Calculations with PBE+D3, run in CP2K 2026.2, gave the volume per atom and lattice parameter b of 6 crystals of space group Pmm2 that contain iodine, which are listed in the table.

```
crystal       volume per atom (Å³)  b (Å)
Ca2Mg2As2IBr                  34.9  4.785
KNaAgI3                       39.6  4.521
KCuAgI3                       34.3  4.424
SrPbAsI                       46.3  5.002
SrPbPI                        44.3  4.837
KLiAgI3                       35.9  4.455
```

- Across the table, the lattice parameter b was generally larger for crystals whose volume per atom was larger.
- Against this tendency, KNaAgI3 had a larger volume per atom than Ca2Mg2As2IBr (39.6 Å³ against 34.9 Å³) but a lattice parameter b that was smaller (4.521 Å against 4.785 Å).
- Among the crystals in the table, 3 contain potassium. Their mean lattice parameter b came to 4.467 Å, while the remaining crystals averaged 4.875 Å.
- The largest lattice parameter b in the table was found for SrPbAsI (5.002 Å), the smallest lattice parameter b for KCuAgI3 (4.424 Å).